**Results for films with (110) faces: electron affinity, minimum direct gap and ionisation energy**

For each of 7 films with (110) faces, the table lists the electron affinity, minimum direct gap and ionisation energy. These are computed values, obtained with rev-vdW-DF2 as implemented in CP2K. Before these calculations, all structures were relaxed with PBEsol.

```
crystal       crystal structure    film  electron affinity (eV)  minimum direct gap (eV)  ionisation energy (eV)
HfSnS4(110)                Imma   7.7 Å                   5.498                      0.9                   6.373
ScCuSe2(110)              I-42d   8.0 Å                   5.063                      1.0                   5.945
InAlN2(110)               I-42d  10.0 Å                   4.491                      1.2                   5.503
GeS2(110)                 I-42d   7.9 Å                   4.454                      1.9                   6.333
HfNiSi(110)        half-Heusler   4.0 Å                   3.932                      0.2                   4.143
GaCuSe2(110)              I-42d   4.0 Å                   3.877                      1.8                   5.663
MgSiN2(110)               I-42d   6.5 Å                   3.209                      2.6                   5.494
```

On the whole, a larger electron affinity goes together with a higher ionisation energy in this table. Compare ScCuSe2(110) with GeS2(110). The electron affinity of ScCuSe2(110) is larger (5.063 eV against 4.454 eV), while its ionisation energy is lower (5.945 eV against 6.333 eV), contrary to the tendency. The largest electron affinity in the table belongs to HfSnS4(110), at 5.498 eV. The smallest belongs to MgSiN2(110), at 3.209 eV.